None of the numbers below were measured. The distance to the site's neighbours and maximum gap near the Fermi level of these 8 point defects in crystals that contain oxygen were calculated with PBE in VASP 6.6.1.

| crystal | crystal structure | defect | mean distance to neighbours (Å) | max. gap near the Fermi level (eV) |
|---|---|---|---|---|
| SrTiO3 | P4mm | Y-doped, cell of 30 atoms | 2.7048 | 2.16 |
| Ca4ZnO5 | I4/m | 25% Ga | 2.4210 | 1.13 |
| HfGeO4 | I4_1/a | Nb-doped, cell of 24 atoms | 2.1844 | 2.76 |
| AlInO3 | R32 | 4.17% N | 2.0715 | 1.22 |
| MgZnO2 | P3m1 | 16.7% N, +0.8% biaxial strain in the (0001) plane | 2.0282 | 1.22 |
| K2BiSbO6 | R3 | Ru-doped, cell of 40 atoms | 1.9504 | 0.67 |
| SiO2 | rutile | 25% F | 2.2898 | 1.70 |
| Li2TaNbO6 | R3 | Ti-doped, cell of 40 atoms | 1.9938 | 3.35 |

Knowing the maximum gap near the Fermi level of a crystal here tells you little about its distance to the site's neighbours. No crystal in the table exceeds the maximum gap near the Fermi level of Ti-doped Li2TaNbO6, at 3.35 eV, and none falls below that of Ru-doped K2BiSbO6, at 0.67 eV.